The table below lists the density and volume per atom of 10 crystals that contain selenium, calculated with PBE in VASP. The mean atomic mass column needs no calculation, since it is fixed by the formula of each crystal.

| crystal | density (g/cm³) | mean atomic mass (u) | volume per atom (Å³) |
|---|---|---|---|
| WSe2 (Fmmm) | 8.3 | 113.93 | 22.8 |
| LuPbSe3Br (P3m1) | 6.6 | 116.50 | 29.1 |
| ZnSe7 (Cmmm) | 5.7 | 77.27 | 22.4 |
| Ge4Se3 (P-43m) | 5.1 | 75.35 | 24.4 |
| Si3SnSe4 (Pm-3m) | 5.0 | 64.86 | 21.6 |
| Sc2As3Se3 (P-6m2) | 4.6 | 68.95 | 25.1 |
| SiSnSeS2 (P4/nmm) | 4.4 | 57.98 | 21.9 |
| Ga2SeS3 (C2/m) | 4.1 | 52.43 | 21.2 |
| ZnBeSe2 (P-6m2) | 3.7 | 58.08 | 25.9 |
| Be2SeO4 (I-42m) | 3.7 | 23.00 | 10.3 |

In this set, a higher density generally comes with a higher mean atomic mass, although the relation is not strict. Ga2SeS3 goes against the trend when set beside ZnBeSe2. Its density is higher, 4.1 g/cm³ against 3.7 g/cm³, while its mean atomic mass is lower, 52.43 u against 58.08 u. One might expect ZnBeSe2 to be denser than Ga2SeS3, since its atoms are heavier. They also take up more room, however (25.9 Å³ per atom against 21.2 Å³), and this outweighs the extra mass.

With PBE, volumes usually come out slightly larger than measured ones, so the densities are slightly too low.